Here we list density of states near the Fermi level and volume per atom for 12 crystals of three elements. The calculations used r2SCAN and were run in the unnamed code. Note on mean atomic mass: it is derived from the formula alone.

```json
[
  {"crystal": "TiNbN2", "structure": "I4_1/amd", "DOS within 0.2 eV of the Fermi level (states/eV per atom)": 0.5, "volume per atom (Å³)": 10.1, "mean atomic mass (u)": 42.20},
  {"crystal": "V2GaC", "structure": "P6_3/mmc", "DOS within 0.2 eV of the Fermi level (states/eV per atom)": 0.6, "volume per atom (Å³)": 11.8, "mean atomic mass (u)": 45.90},
  {"crystal": "Ga2Ni2N", "structure": "P4/mmm", "DOS within 0.2 eV of the Fermi level (states/eV per atom)": 0.5, "volume per atom (Å³)": 12.1, "mean atomic mass (u)": 54.17},
  {"crystal": "Ir3Ru3W2", "structure": "P-6m2", "DOS within 0.2 eV of the Fermi level (states/eV per atom)": 0.4, "volume per atom (Å³)": 14.2, "mean atomic mass (u)": 155.94},
  {"crystal": "Al2Cu3Ag3", "structure": "R-3m", "DOS within 0.2 eV of the Fermi level (states/eV per atom)": 0.3, "volume per atom (Å³)": 14.4, "mean atomic mass (u)": 71.03},
  {"crystal": "TaNbSi2", "structure": "Immm", "DOS within 0.2 eV of the Fermi level (states/eV per atom)": 0.4, "volume per atom (Å³)": 15.6, "mean atomic mass (u)": 82.51},
  {"crystal": "TiNbSi", "structure": "P-62m", "DOS within 0.2 eV of the Fermi level (states/eV per atom)": 0.8, "volume per atom (Å³)": 15.8, "mean atomic mass (u)": 56.29},
  {"crystal": "Ti2HgC2", "structure": "P4mm", "DOS within 0.2 eV of the Fermi level (states/eV per atom)": 0.3, "volume per atom (Å³)": 16.9, "mean atomic mass (u)": 64.07},
  {"crystal": "ZrTaCu", "structure": "I4mm", "DOS within 0.2 eV of the Fermi level (states/eV per atom)": 0.9, "volume per atom (Å³)": 17.4, "mean atomic mass (u)": 111.91},
  {"crystal": "Pd3GePb2", "structure": "R-3m", "DOS within 0.2 eV of the Fermi level (states/eV per atom)": 0.4, "volume per atom (Å³)": 19.1, "mean atomic mass (u)": 134.38},
  {"crystal": "TlAuTe2", "structure": "I-4m2", "DOS within 0.2 eV of the Fermi level (states/eV per atom)": 0.6, "volume per atom (Å³)": 30.6, "mean atomic mass (u)": 164.14},
  {"crystal": "Sr2ZnPt", "structure": "R3m", "DOS within 0.2 eV of the Fermi level (states/eV per atom)": 0.5, "volume per atom (Å³)": 33.2, "mean atomic mass (u)": 108.93}
]
```

Sr2ZnPt has the largest volume per atom in the table, 33.2 Å³. TiNbN2 has the smallest volume per atom, 10.1 Å³. As a rule of thumb, a larger volume per atom comes with a higher mean atomic mass in this table. Some crystals do not follow it.

Compare Ti2HgC2 and Ir3Ru3W2. Ti2HgC2 has the larger volume per atom, 16.9 Å³ against 14.2 Å³. But its mean atomic mass is lower, 64.07 u against 155.94 u. Compare Ir3Ru3W2 (volume per atom 14.2 Å³, mean atomic mass 155.94 u) with Al2Cu3Ag3 (volume per atom 14.4 Å³, mean atomic mass 71.03 u). The volume per atom is close, the mean atomic mass is clearly different.